**Calculated minimum optical phonon frequency, maximum zone-centre phonon frequency without LO shift and mean nearest-neighbour distance of crystals that contain gallium**

The following table gives calculated values for 9 crystals that contain gallium: the minimum optical phonon frequency, maximum zone-centre phonon frequency without LO shift and mean nearest-neighbour distance, obtained with MACE-MPA-0 in MACE. The mean atomic mass is not a result of the calculations. It follows directly from the chemical formula.

```json
[
  {"crystal": "Sc2Ga3InN6 (Cm)", "min. optical phonon at Γ (cm⁻¹)": -111.2, "max. phonon at Γ, no LO shift (cm⁻¹)": 614.0, "mean nearest-neighbour distance (Å)": 2.0306, "mean atomic mass (u)": 41.5},
  {"crystal": "GaCo4Ni3 (P4/mmm)", "min. optical phonon at Γ (cm⁻¹)": 124.3, "max. phonon at Γ, no LO shift (cm⁻¹)": 246.5, "mean nearest-neighbour distance (Å)": 2.4862, "mean atomic mass (u)": 60.2},
  {"crystal": "GaInBSb3 (Cm)", "min. optical phonon at Γ (cm⁻¹)": 31.0, "max. phonon at Γ, no LO shift (cm⁻¹)": 428.6, "mean nearest-neighbour distance (Å)": 2.5203, "mean atomic mass (u)": 93.4},
  {"crystal": "Ga2AsP (Pmn2_1)", "min. optical phonon at Γ (cm⁻¹)": 75.9, "max. phonon at Γ, no LO shift (cm⁻¹)": 343.1, "mean nearest-neighbour distance (Å)": 2.4070, "mean atomic mass (u)": 61.3},
  {"crystal": "Ga3Sb2As (Imm2)", "min. optical phonon at Γ (cm⁻¹)": 57.3, "max. phonon at Γ, no LO shift (cm⁻¹)": 226.9, "mean nearest-neighbour distance (Å)": 2.5633, "mean atomic mass (u)": 87.9},
  {"crystal": "Sc5Ga2N7 (R-3m)", "min. optical phonon at Γ (cm⁻¹)": 74.1, "max. phonon at Γ, no LO shift (cm⁻¹)": 626.0, "mean nearest-neighbour distance (Å)": 2.2082, "mean atomic mass (u)": 33.0},
  {"crystal": "YGa3B3 (R3m)", "min. optical phonon at Γ (cm⁻¹)": -67.8, "max. phonon at Γ, no LO shift (cm⁻¹)": 927.4, "mean nearest-neighbour distance (Å)": 1.9473, "mean atomic mass (u)": 47.2},
  {"crystal": "GaRu3 (P6_3/mmc)", "min. optical phonon at Γ (cm⁻¹)": 52.2, "max. phonon at Γ, no LO shift (cm⁻¹)": 207.9, "mean nearest-neighbour distance (Å)": 2.6586, "mean atomic mass (u)": 93.2},
  {"crystal": "NbVGa6 (C2/m)", "min. optical phonon at Γ (cm⁻¹)": 85.2, "max. phonon at Γ, no LO shift (cm⁻¹)": 212.1, "mean nearest-neighbour distance (Å)": 2.6414, "mean atomic mass (u)": 70.3}
]
```

Of the crystals in the table, YGa3B3 has the highest maximum zone-centre phonon frequency without LO shift (927.4 cm⁻¹) and GaRu3 has the lowest maximum zone-centre phonon frequency without LO shift (207.9 cm⁻¹). On the whole, the maximum zone-centre phonon frequency without LO shift and the mean nearest-neighbour distance move in opposite directions: where the maximum zone-centre phonon frequency without LO shift is higher, the mean nearest-neighbour distance is mostly smaller. Not every pair follows the tendency. GaInBSb3 has the higher maximum zone-centre phonon frequency without LO shift (428.6 cm⁻¹, compared with 246.5 cm⁻¹ for GaCo4Ni3), yet its mean nearest-neighbour distance is larger (2.5203 Å, compared with 2.4862 Å). The phonon frequencies in the table follow one convention: a negative number stands for an imaginary frequency, and an imaginary frequency means that the structure is unstable in this form.